### Maximum zone-centre phonon frequency without LO shift, shear modulus and minimum optical phonon frequency of crystals of space group P2_1/c

For 9 crystals of space group P2_1/c, the maximum zone-centre phonon frequency without LO shift, shear modulus and minimum optical phonon frequency were obtained from SevenNet-l3i5 calculations carried out in SevenNet 0.13.0, and the results are compiled below.

| crystal | max. phonon at Γ, no LO shift (cm⁻¹) | shear modulus (GPa) | min. optical phonon at Γ (cm⁻¹) |
|---|---|---|---|
| ZnSnN2 | 628 | 48.45 | 74 |
| LiLa2TaO6 | 705 | 47.76 | 58 |
| NaBO2 | 1408 | 18.17 | 26 |
| CoAgBi4 | 203 | 6.43 | 21 |
| Ca2TaBiO6 | 746 | 53.48 | −72 |
| ZnP4 | 413 | 21.55 | −82 |
| LaLuAl2O6 | 819 | 53.93 | −90 |
| LuScAl2O6 | 799 | 66.05 | −100 |
| YNbO4 | 776 | 75.88 | −160 |

The upper end of the shear modulus range is occupied by YNbO4 (75.88 GPa) and the lower end by CoAgBi4 (6.43 GPa). In most cases, the minimum optical phonon frequency is lower where the shear modulus is higher. This tendency is not followed by ZnSnN2 and CoAgBi4. Although the shear modulus of ZnSnN2 is higher (48.45 GPa against 6.43 GPa), its minimum optical phonon frequency of 74 cm⁻¹ is higher than the 21 cm⁻¹ of CoAgBi4.

By convention, imaginary phonon frequencies are shown as negative numbers in the table. Any such frequency implies that the structure is not stable in its present form. Whether all of these crystals can be synthesised is not established by calculations of this kind, and some are known only in theory.